The formation energy, volume per atom, band gap and density of 16 crystals that contain aluminium appear in the table that follows. They come from calculations with LDA, carried out in CP2K.

```
crystal,structure,formation energy (eV/atom),volume per atom (Å³),band gap (eV),density (g/cm³)
AlB2P3,P-6m2,0.05,15.30,0.000,2.56
Al4Ni3,C2/m,-0.43,13.48,0.000,5.00
Al2Ga2AsPN2,P2,-0.57,15.21,0.000,4.47
Al7CoCu4,Cmm2,-0.14,13.41,0.000,5.18
ScAlTe2H2,Pmm2,-0.50,16.73,0.000,5.45
MgAl2Ga,I-4m2,0.03,17.18,0.000,3.58
AlAs,rock salt,-0.28,17.70,0.000,4.78
AlInP2,P4/mmm,-0.14,18.05,0.000,4.69
Al2Ga2SbN3,Pm,-0.51,14.06,0.000,5.27
Al2Sb5As5P2,R3m,0.08,28.07,0.000,4.65
AlB3Sb4,P-6m2,0.99,21.91,0.000,5.18
Al4As3P,Pm,-0.25,22.45,0.192,3.36
Sc2AlInN4,Cmmm,-1.51,10.59,0.765,5.64
InAlN2,Pmn2_1,-0.92,12.49,1.188,5.65
AlGaCu2O4,P-3m1,-1.93,10.18,1.391,5.87
Al3BiO6,C2,-2.65,13.29,3.481,4.82
```

The density and the volume per atom broadly move in opposite directions: the crystals with a higher density are, for the most part, those with a smaller volume per atom. This does not hold for every pair. Although the density of AlB3Sb4 (5.18 g/cm³) is higher than that of Al2Ga2AsPN2 (4.47 g/cm³), the volume per atom of AlB3Sb4 is larger: 21.91 Å³ against 15.21 Å³. Why should AlB3Sb4 be denser than Al2Ga2AsPN2 when its atoms occupy more room? The answer lies wholly in the masses: its atoms average 68.31 u, those of Al2Ga2AsPN2 only 40.91 u. As density is mean atomic mass over volume per atom, the heavier atoms win. No crystal in the table exceeds the density of AlGaCu2O4, which is 5.87 g/cm³, and none falls below that of AlB2P3, which is 2.56 g/cm³.